## A table of lattice parameter a, effective hole mass, density and minimum direct gap for crystals with the zinc-blende structure

Let me start with what is in the table: 8 crystals with the zinc-blende structure and their lattice parameter a, effective hole mass, density and minimum direct gap, each value from a GPAW 26.7.0 calculation with WC.

```
crystal   a (Å)  hole mass (mₑ)  density (g/cm³)  minimum direct gap (eV)
AlP      5.4728            0.34             2.35                    3.124
BP       4.5241            0.28             3.00                    3.404
SiC      4.3655            0.49             3.20                    4.471
AlAs     5.6828            0.23             3.69                    1.864
SiGe     5.5558            0.14             3.90                    1.544
GaP      5.4824            0.20             4.06                    1.633
InP      5.8747            0.11             4.78                    0.542
ZnO      4.5476            0.34             5.75                    0.597
```

Of all the crystals here, SiC gives the largest effective hole mass, 0.49 mₑ, and InP the smallest effective hole mass, 0.11 mₑ. There's a trend here: go to a larger lattice parameter a and the effective hole mass tends to be smaller. One exception is AlP against BP: AlP has the larger lattice parameter a (5.4728 Å against 4.5241 Å), yet its effective hole mass is larger, 0.34 mₑ against 0.28 mₑ. There is no simple group trend here. Moving one element down its column of the periodic table, the effective hole mass changes direction along the way: BP 0.28 mₑ, AlP 0.34 mₑ, GaP 0.20 mₑ, InP 0.11 mₑ.